Below are minimum direct gaps of 6 crystals that contain bismuth. None of the values is measured. They were computed in VASP with AM05. Structure relaxation used a different method: PBE. The mean atomic mass column needs no calculation. The formula alone fixes it.

\begin{tabular}{lrrr}
\hline
crystal & structure & mean atomic mass (u) & minimum direct gap (eV) \\
\hline
CuBiSeO & P4/nmm & 91.87 & 0.26 \\
Ag3BiSe3 & R3c & 109.93 & 1.08 \\
NaBiS2 & Fdd2 & 74.02 & 1.32 \\
NaBiSeS & R3m & 85.75 & 1.45 \\
RbBiO2 & C2/c & 81.61 & 2.18 \\
LaGaBi2O6 & R3 & 72.26 & 2.53 \\
\hline
\end{tabular}

The mean atomic mass and the minimum direct gap tend to move in opposite directions. Crystals with a higher mean atomic mass mostly have a smaller minimum direct gap. Ag3BiSe3 goes against this trend. Its mean atomic mass is higher than that of CuBiSeO, 109.93 u against 91.87 u. Yet its minimum direct gap is larger, 1.08 eV against 0.26 eV.